**Results for crystals that contain cadmium: transverse speed of sound, mean nearest-neighbour distance and bulk modulus**

Calculated with PBEsol in VASP, the transverse speed of sound, mean nearest-neighbour distance and bulk modulus of 15 crystals that contain cadmium are collected in the table below.

| crystal | transverse speed of sound (km/s) | mean nearest-neighbour distance (Å) | bulk modulus (GPa) |
|---|---|---|---|
| Cd4S3O (Pm-3m) | 2.5 | 2.63 | 91.9 |
| Mg2ZnCdS2O2 (Pm) | 2.4 | 2.09 | 80.5 |
| Cd4TeSeS2 (I-42m) | 1.7 | 2.59 | 53.2 |
| Mg2Cd3Te5 (I-4m2) | 1.6 | 2.80 | 39.3 |
| ZnCd3O4 (Pm-3m) | 2.6 | 2.31 | 152.9 |
| Na4ZnCdS4 (I222) | 2.0 | 2.53 | 30.5 |
| BaCdF4 (R-3m) | 1.6 | 2.39 | 79.4 |
| CdP2O6 (P-31m) | 4.2 | 1.77 | 179.6 |
| Ba3CdF8 (Pm-3m) | 2.1 | 2.48 | 71.1 |
| Mg3CdO4 (Pm) | 3.1 | 1.99 | 116.0 |
| Cd4Te2SeS (Pm) | 1.6 | 2.63 | 47.1 |
| ZnCd3Te2S2 (Cmm2) | 1.8 | 2.51 | 52.7 |
| Be4CdTe5 (I-4m2) | 2.4 | 2.48 | 55.8 |
| CdPb2Te2S (P-3m1) | 1.6 | 2.98 | 53.5 |
| Zn3CdTe3Se (Pmm2) | 1.9 | 2.56 | 50.9 |

The largest mean nearest-neighbour distance in the table belongs to CdPb2Te2S (2.98 Å), the smallest to CdP2O6 (1.77 Å). In most cases, the crystals whose mean nearest-neighbour distance is larger have a lower transverse speed of sound. Cd4S3O and BaCdF4 go against this tendency. The mean nearest-neighbour distance of Cd4S3O is larger (2.63 Å against 2.39 Å), but its transverse speed of sound is higher (2.5 km/s against 1.6 km/s).